# Effective electron mass and formation energy of crystals that contain indium

The table lists 10 crystals that contain indium with their effective electron mass and formation energy. We calculate all values with PBEsol in VASP 6.6.1.

| crystal | electron mass (mₑ) | formation energy (eV/atom) |
|---|---|---|
| Al3GaInSb5 (Cm) | 0.049 | −0.099 |
| Ga2InP3 (C222_1) | 0.097 | −0.324 |
| AlIn2N3 (R3) | 0.099 | −0.464 |
| In2O3 (C2/m) | 0.150 | −1.597 |
| AlInSe3 (Cc) | 0.156 | −0.646 |
| KNa3In4Te8 (P422) | 0.212 | −0.583 |
| ScGa2InO6 (R3) | 0.286 | −2.271 |
| YAl2InO6 (R32) | 0.345 | −2.874 |
| Sr2TaInO6 (I4/m) | 0.582 | −2.787 |
| KNa2InF6 (Fm-3m) | 0.595 | −2.508 |

The table shows a trend. The effective electron mass is usually smaller in crystals whose formation energy is higher. In2O3 has a formation energy of −1.597 eV/atom and an effective electron mass of 0.150 mₑ. KNa3In4Te8 has a higher formation energy, −0.583 eV/atom. Its effective electron mass, 0.212 mₑ, is nonetheless larger. This pair goes against the trend.